Using MACE 0.3.16 with MACE-MPA-0, transverse speed of sound, formation energy and maximum zone-centre phonon frequency without LO shift were computed for 12 crystals of space group C2, and these values make up the table below.

<table>
<tr><th>crystal</th><th>transverse speed of sound (km/s)</th><th>formation energy (eV/atom)</th><th>max. phonon at Γ, no LO shift (cm⁻¹)</th></tr>
<tr><td>Al2B3Sb5</td><td>2.4</td><td>0.25</td><td>431.54</td></tr>
<tr><td>Co3NiCu4</td><td>2.9</td><td>0.12</td><td>248.09</td></tr>
<tr><td>CuAuSn6Bi2</td><td>0.9</td><td>0.00</td><td>129.34</td></tr>
<tr><td>GaWP</td><td>2.5</td><td>-0.06</td><td>316.30</td></tr>
<tr><td>Cu4PdSn</td><td>1.9</td><td>-0.09</td><td>217.37</td></tr>
<tr><td>KInP2O7</td><td>2.1</td><td>-2.29</td><td>1046.36</td></tr>
<tr><td>Si3CO8</td><td>4.4</td><td>-2.43</td><td>1159.92</td></tr>
<tr><td>ScGaSi2O7</td><td>4.2</td><td>-2.89</td><td>1086.18</td></tr>
<tr><td>Y3Ta2Al3O14</td><td>2.9</td><td>-3.25</td><td>869.51</td></tr>
<tr><td>LaScSi2O7</td><td>3.7</td><td>-3.35</td><td>939.82</td></tr>
<tr><td>LaLuTa2O8</td><td>2.7</td><td>-3.42</td><td>785.39</td></tr>
<tr><td>La3Y3Ta2O14</td><td>3.3</td><td>-3.56</td><td>815.78</td></tr>
</table>

The maximum zone-centre phonon frequency without LO shift ranges from 129.34 cm⁻¹ for CuAuSn6Bi2 up to 1159.92 cm⁻¹ for Si3CO8. As a rule, though not without exceptions, a higher transverse speed of sound goes together with a higher maximum zone-centre phonon frequency without LO shift in this table.

Against the tendency, Co3NiCu4 combines a higher transverse speed of sound than KInP2O7 (2.9 km/s against 2.1 km/s) with a maximum zone-centre phonon frequency without LO shift that is lower (248.09 cm⁻¹ against 1046.36 cm⁻¹). Among the crystals, 7 contain oxygen. Their mean maximum zone-centre phonon frequency without LO shift is 957.57 cm⁻¹, while that of the others is 268.53 cm⁻¹.